The values of density of states near the Fermi level, work function and surface energy in the table come from PBE calculations in CP2K on 14 films with (001) faces that contain germanium.

```
crystal         crystal structure    film  DOS within 0.2 eV of the Fermi level (states/eV per atom)  work function (eV)  surface energy (J/m²)
CrGeTe2(001)                 Pnnm   4.1 Å                                                      0.231                4.36                   0.22
HfGe2(001)                   Cmcm   7.5 Å                                                      0.377                4.11                   1.15
NbGe2(001)                 I4/mmm   8.5 Å                                                      0.407                4.28                   1.09
WSiGe(001)                   C2/m  12.2 Å                                                      0.426                4.69                   1.21
Ni2SiGe(001)                 P2_1  14.1 Å                                                      0.468                4.30                   0.65
NiGe(001)                    Pnma   8.8 Å                                                      0.507                4.21                   1.37
Ta3SiGe5(001)                  C2  13.5 Å                                                      0.538                4.46                   1.67
Ta3Si4Ge2(001)                 C2  20.0 Å                                                      0.556                4.39                   1.99
NbIrGe(001)                  Pnma   7.5 Å                                                      0.632                4.53                   2.23
Fe2SiGe(001)                 P2_1   4.6 Å                                                      0.645                4.42                   1.32
MoSiGe(001)                  Cmcm   4.6 Å                                                      0.742                4.33                   1.81
NiIrGe(001)                P4/nmm  18.3 Å                                                      0.929                4.86                   1.54
TiGe2(001)                   Fddd   8.8 Å                                                      0.957                4.02                   1.53
W2Si3Ge(001)                 Imma   4.0 Å                                                      1.002                4.66                   2.00
```

The density of states near the Fermi level reaches its maximum for W2Si3Ge(001) (1.002 states/eV per atom) and its minimum for CrGeTe2(001) (0.231 states/eV per atom). A higher surface energy tends to go with a higher density of states near the Fermi level in this set. An exception is Ta3Si4Ge2(001), whose surface energy of 1.99 J/m² is higher than that of TiGe2(001) (1.53 J/m²), while its density of states near the Fermi level, 0.556 states/eV per atom, is lower than that of TiGe2(001), 0.957 states/eV per atom. Despite a similar surface energy, 1.99 J/m² for Ta3Si4Ge2(001) and 2.00 J/m² for W2Si3Ge(001), the two differ clearly in the density of states near the Fermi level: 0.556 states/eV per atom against 1.002 states/eV per atom.